### Crystals that contain scandium, band gap and effective electron mass

Below are the band gap and effective electron mass for 6 crystals that contain scandium. I computed every value with AM05 in SIESTA.

```
crystal            band gap (eV)  electron mass (mₑ)
Y2Sc2InN5 (R3m)              0.5               0.328
Sc2AlInN4 (Cm)               1.2               0.511
La5ScO9 (P3m1)               3.3               1.764
ScAl2In3N6 (P31m)            1.4               0.197
ScBO3 (R-3c)                 4.3               1.429
ScTaO4 (I-4m2)               2.6               0.463
```

Of all rows, ScBO3 shows the largest band gap, at 4.3 eV. The smallest band gap belongs to Y2Sc2InN5, at 0.5 eV. The band gap and the effective electron mass tend to rise together in this table, although a few rows break the pattern. ScAl2In3N6 and Y2Sc2InN5 do not fit the trend: band gap 1.4 eV against 0.5 eV, yet effective electron mass 0.197 mₑ against 0.328 mₑ, so the effective electron mass of ScAl2In3N6 is smaller.